**Band gaps of crystals with the wurtzite structure, calculated values**

This brief covers 7 crystals with the wurtzite structure. Their band gaps, as listed in the table, were calculated with PBE in PySCF. All calculations start from geometries previously relaxed with r2SCAN. Unlike the other columns, the mean atomic mass is determined by the formula alone.

```
crystal,mean atomic mass (u),band gap (eV)
MgO,20,3.4
AlN,20,4.5
AlP,29,2.0
GaP,50,1.4
SnC,65,1.6
InP,73,0.6
SiSn,73,0.2
```

The table shows mean atomic mass and band gap moving in opposite directions: where the mean atomic mass is higher, the band gap is mostly smaller. The tendency does not hold for SnC and GaP. Although SnC has a higher mean atomic mass (65 u, against 50 u for GaP), its band gap of 1.6 eV is larger than the 1.4 eV of GaP. The group series AlP 2.0 eV, GaP 1.4 eV, InP 0.6 eV shows a steady decrease in band gap from each member to the next. The largest band gap in the table belongs to AlN (4.5 eV). The smallest belongs to SiSn (0.2 eV).